# Poisson's ratio, volume per atom and bulk modulus across crystals of two elements

The table below lists the Poisson's ratio, volume per atom and bulk modulus of 17 crystals of two elements, all calculated with PBEsol in VASP.

```
crystal             Poisson's ratio  volume per atom (Å³)  bulk modulus (GPa)
NbH2 (fluorite)                0.31                   7.7              193.00
CoNi (P4/mmm)                  0.28                  10.4              236.48
WN (wurtzite)                  0.39                  11.6              323.13
CuPt (WC type)                 0.34                  13.4              226.95
VW (CsCl type)                 0.38                  14.2              265.03
NiW3 (Cu3Au type)              0.36                  14.4              296.29
HfC (P6_3/mmc)                 0.33                  14.5              199.54
NiAg3 (Cu3Au type)             0.38                  15.0              137.42
IrMo7 (Pm-3)                   0.31                  15.3              292.16
TiMo (Cmmm)                    0.39                  15.4              190.07
TaAu (P4/mmm)                  0.33                  17.0              219.48
CdSe (rock salt)               0.31                  22.4               72.02
Si3Sb4 (P-43m)                 0.29                  27.3               48.72
SnSe2 (Pbca)                   0.44                  28.3               29.59
NaPb3 (P4/mmm)                 0.40                  28.5               38.44
SiPb (zinc blende)             0.26                  29.6               46.72
CsF (P6_3/mmc)                 0.39                  31.8               20.26
```

SnSe2 has the highest Poisson's ratio in the table at 0.44, and SiPb the lowest at 0.26. Poisson's ratio and volume per atom don't follow each other in any obvious way here.